# Table of density, mean nearest-neighbour distance, transverse speed of sound and lattice parameter c for crystals of space group C222_1

Below are the density, mean nearest-neighbour distance, transverse speed of sound and lattice parameter c of 6 crystals of space group C222_1. They were calculated with GFN1-xTB. The program was tblite 0.8.0.

| crystal | density (g/cm³) | mean nearest-neighbour distance (Å) | transverse speed of sound (km/s) | c (Å) |
|---|---|---|---|---|
| Si3GeSnC5 | 4.7 | 1.94 | 5.0 | 4.5392 |
| AlGa2AsP2 | 3.8 | 2.42 | 3.0 | 5.6422 |
| AlGa2As3 | 4.7 | 2.45 | 2.5 | 5.7101 |
| Si2Ge3Sn | 4.5 | 2.48 | 2.7 | 5.8171 |
| AlGaIn3P5 | 4.1 | 2.49 | 2.7 | 5.8227 |
| In3AsP2 | 4.9 | 2.59 | 2.1 | 6.0073 |

- Crystals with a higher transverse speed of sound mostly have a smaller lattice parameter c.
- AlGaIn3P5 and AlGa2As3 form an exception. AlGaIn3P5 has the higher transverse speed of sound of the two, with 2.7 km/s against 2.5 km/s. Its lattice parameter c, however, is larger, with 5.8227 Å against 5.7101 Å.
- Of the crystals in the table, 3 contain arsenic. For these, the transverse speed of sound averages 2.5 km/s. For the rest, it averages 3.5 km/s.
- No crystal in the table has a transverse speed of sound above that of Si3GeSnC5, which is 5.0 km/s. None has a transverse speed of sound below that of In3AsP2, which is 2.1 km/s.